Exercise: distance to the site's neighbours and change in volume per atom for a set of point defects in crystals that contain germanium

The distance to the site's neighbours and change in volume per atom of 13 point defects in crystals that contain germanium appear in the table that follows. They come from calculations with rev-vdW-DF2, carried out in CP2K.

```
crystal,crystal structure,defect,mean distance to neighbours (Å),change in volume (%)
Pd2SiGe,Pmn2_1,25% In,2.81,2.0
GeSiC2,Amm2,"Ga-doped, cell of 32 atoms",1.91,0.0
Si3Ge5Sn2,C2,"Ga-doped, cell of 30 atoms",2.48,0.7
GeSnTe2,Pmn2_1,25% Bi,3.09,-1.0
Si7Ge3,R3m,"Sb-doped, cell of 30 atoms",2.62,1.5
SiGe,Pmma,"Sb-doped, cell of 32 atoms",2.65,2.1
Ge,P6_3/mmc,"Sb-doped, cell of 32 atoms",2.69,2.3
Ti2Ge2Te5,P-3m1,25% Al,2.93,-0.8
CdGeAs2,I-42d,"Si-doped, cell of 32 atoms",2.51,-0.4
SiGe3O8,P2/m,16.7% Al,1.89,-0.7
Co4SiGe3,R3,"Ga-doped, cell of 32 atoms",2.67,0.7
GePb,zinc blende,"As-doped, cell of 32 atoms",2.84,0.6
Ti2GeC,P6_3/mmc,25% Si,2.64,5.2
```

The distance to the site's neighbours does not follow the change in volume per atom in any obvious way here.